### Selenium-doped crystals that contain sulfur and their gap between filled and empty levels, distance to the site's neighbours and change in volume per atom

We have now calculated the gap between filled and empty levels, distance to the site's neighbours and change in volume per atom for 6 selenium-doped crystals that contain sulfur, using PBE in GPAW, and the results are collected in the table.

| crystal | crystal structure | defect | gap between filled and empty levels (eV) | mean distance to neighbours (Å) | change in volume (%) |
|---|---|---|---|---|---|
| NaLi2PS4 | I-4 | Se-doped, cell of 32 atoms | 2.251 | 2.229 | 1.0 |
| ZnS | P6_3mc | Se-doped, cell of 48 atoms | 1.953 | 2.447 | 0.7 |
| ZnHgS2 | P3m1 | Se-doped, cell of 36 atoms | 0.146 | 2.595 | 0.8 |
| CdS | wurtzite | Se-doped, cell of 36 atoms | 1.065 | 2.653 | 0.7 |
| ZrSO | P4/nmm | Se-doped, cell of 24 atoms | 0.759 | 2.949 | 1.2 |
| Y3BePS4 | P-43m | Se-doped, cell of 36 atoms | 0.000 | 3.027 | 0.7 |

As a rough rule here, the larger the gap between filled and empty levels, the smaller the distance to the site's neighbours. Se-doped CdS and Se-doped ZnHgS2 go against this. The gap between filled and empty levels of Se-doped CdS is larger (1.065 eV versus 0.146 eV), but its distance to the site's neighbours, 2.653 Å, is larger than the 2.595 Å of Se-doped ZnHgS2.